We calculate the minimum direct gaps of 10 crystals that contain boron with r2SCAN+rVV10, using VASP, and collect the results in the table below. A separate r2SCAN+D3(BJ) relaxation fixed the crystal structures before this step. The mean atomic mass is not a result of the calculations. It follows directly from the formula.

```
crystal    structure  minimum direct gap (eV)  mean atomic mass (u)
AlB3As2N2       Imm2                      1.2                    30
InB3N4          Imm2                      0.7                    25
Al3B3PN5          Cm                      2.0                    18
B6AsN5         P-6m2                      0.5                    17
AlB2N3           R32                      1.8                    15
B6PN5           Amm2                      1.2                    14
AlB5N6         P-6m2                      3.2                    14
AlB6N7          Fmm2                      4.2                    14
AlB7N8          Imm2                      3.2                    13
AlB7N8          Fmm2                      4.3                    13
```

Sort the table by minimum direct gap, and the mean atomic mass mostly decreases along it. Compare AlB3As2N2 and B6AsN5: the minimum direct gap is 1.2 eV for AlB3As2N2 and 0.5 eV for B6AsN5, while the mean atomic mass is 30 u and 17 u. So AlB3As2N2 has the larger minimum direct gap but a higher mean atomic mass.